# Tabulated minimum direct gap, density and mean nearest-neighbour distance for crystals of four elements

Each of the 8 crystals of four elements in the table has been treated with PBE in VASP, and the minimum direct gap, density and mean nearest-neighbour distance given there are the results of these calculations.

```
crystal	structure	minimum direct gap (eV)	density (g/cm³)	mean nearest-neighbour distance (Å)
BaSr2P2O8	R-3m	5.50	4.63	1.804
LiScIr4O8	F-43m	1.33	9.25	2.072
Ca2ZrTiO6	I4/m	2.87	4.21	2.080
K2MgSiO4	F-43m	2.83	2.38	2.106
Ca2ZrPbO6	P4/mmm	2.10	5.37	2.248
Y2ScInN4	I-4m2	0.83	6.01	2.333
Y2ScInN4	R3m	1.53	6.05	2.359
CsRbMg2Br6	P-6m2	3.92	3.63	2.927
```

Where the minimum direct gap is larger, the density is usually lower. The tendency is not without exceptions. Thus BaSr2P2O8 has a larger minimum direct gap than K2MgSiO4 (5.50 eV against 2.83 eV), yet its density is higher: 4.63 g/cm³ compared with 2.38 g/cm³. The 3 crystals that contain scandium have a mean minimum direct gap of 1.23 eV, compared with 3.44 eV for the rest.